Tabulated band gap, electron affinity and ionisation energy of single layers

Listed below are 16 single layers together with their band gap, electron affinity and ionisation energy, as calculated with r2SCAN+D3(BJ) using VASP 6.6.1. The structures were taken from an earlier relaxation with PBEsol.

\begin{tabular}{lrrr}
\hline
crystal & band gap (eV) & electron affinity (eV) & ionisation energy (eV) \\
\hline
Ge5SnSe8S4 & 0.412 & 5.6 & 6.0 \\
Ge3Sn3Se8S4 & 0.595 & 5.5 & 6.1 \\
GeSn2Se4S2 & 0.789 & 5.4 & 6.2 \\
PbP & 0.832 & 4.7 & 5.6 \\
Sn3Se4S2 & 1.180 & 5.2 & 6.3 \\
Bi2Se3 & 1.252 & 4.9 & 6.2 \\
In2Te5 & 1.339 & 3.8 & 5.2 \\
Si3As2P & 1.741 & 3.9 & 5.6 \\
SiAs & 1.821 & 3.8 & 5.6 \\
Si3AsP2 & 1.851 & 4.0 & 5.8 \\
GeP & 1.965 & 3.9 & 5.9 \\
GeSnPb6I16 & 2.421 & 3.7 & 6.1 \\
SnPb3I8 & 2.487 & 3.6 & 6.1 \\
GePb3I8 & 2.631 & 3.7 & 6.3 \\
ZnCdCl4 & 4.959 & 3.2 & 8.2 \\
CaZnCl4 & 4.971 & 3.3 & 8.3 \\
\hline
\end{tabular}

In general, a larger band gap goes with a smaller electron affinity, although the trend is not strict. Si3AsP2 and In2Te5 run against this tendency. Si3AsP2 has the larger band gap of the two (1.851 eV and 1.339 eV), while its electron affinity is larger (4.0 eV and 3.8 eV). GeP and SiAs form a further exception: the larger band gap belongs to GeP (1.965 eV compared with 1.821 eV), yet its electron affinity is larger (3.9 eV compared with 3.8 eV). The mean electron affinity is 5.4 eV among the 4 crystals that contain sulfur and 3.9 eV among the others.